Data on point defects in crystals that contain zinc: defect formation energy, maximum shift of a host atom and outward shift of the neighbours

This table collects calculated defect formation energy, maximum shift of a host atom and outward shift of the neighbours for 14 point defects in crystals that contain zinc, obtained with PET-MAD-S 1.6+D3(BJ) as implemented in UPET.

| crystal | crystal structure | defect | defect formation energy (eV) | max. shift of a host atom (Å) | mean outward shift of neighbours (Å) |
|---|---|---|---|---|---|
| ZnCd2HgTe4 | P3m1 | Hg-on-Cd antisite (site 2 of 2), cell of 32 atoms | 0.7 | 0.027 | 0.01 |
| Mg2Zn3S5 | R3m | Mg-on-Zn antisite (site 3 of 3), cell of 30 atoms | −1.3 | 0.077 | 0.08 |
| Zn2SeS | R3m | S-on-Se antisite, cell of 28 atoms | −0.4 | 0.081 | −0.08 |
| ZnCdSeS | P3m1 | Se-on-S antisite, cell of 36 atoms | 0.2 | 0.083 | 0.08 |
| ZnSnSe2 | R3m | Sn vacancy, cell of 27 atoms | 1.7 | 0.208 | 0.02 |
| Mg3Zn2S5 | I4/mmm | S vacancy (next to 4 Mg and 2 Zn), cell of 49 atoms | 3.2 | 0.242 | 0.23 |
| Zn2BeTeS2 | Imm2 | Te-on-S antisite (next to 4 Zn), cell of 30 atoms | 1.3 | 0.247 | 0.21 |
| ZnS | R3m | S-on-Zn antisite (site 5 of 5), cell of 30 atoms | 6.6 | 0.319 | 0.13 |
| ZnHgSeS | P3m1 | Hg vacancy (next to 3 S and 1 Se), cell of 31 atoms | 1.8 | 0.333 | −0.27 |
| ZnHg4Te5 | R3m | Hg vacancy (site 3 of 4), cell of 29 atoms | 1.4 | 0.340 | −0.32 |
| Zn2SiGeAs4 | I-4 | As vacancy, cell of 39 atoms | 2.7 | 0.442 | −0.05 |
| Zn2TeSe | P3m1 | Te vacancy, cell of 35 atoms | 3.0 | 0.771 | −0.39 |
| ZnCdTe2 | Cm | Te vacancy (site 4 of 4), cell of 31 atoms | 3.1 | 0.931 | −0.15 |
| ZnPbTeSe | R3m | Se vacancy, cell of 27 atoms | 2.0 | 1.404 | −0.89 |

The defect formation energy ranges from −1.3 eV for the Mg-on-Zn antisite in Mg2Zn3S5 to 6.6 eV for the S-on-Zn antisite in ZnS. There is a tendency for the defect formation energy to be higher where the maximum shift of a host atom is larger. One case against the tendency: the Se vacancy in ZnPbTeSe, with a larger maximum shift of a host atom than the S-on-Zn antisite in ZnS (1.404 Å against 0.319 Å), has a defect formation energy of 2.0 eV, which is lower than the 6.6 eV of the S-on-Zn antisite in ZnS. All defects here carry no charge. Their energies refer to atoms exchanged with the pure elements.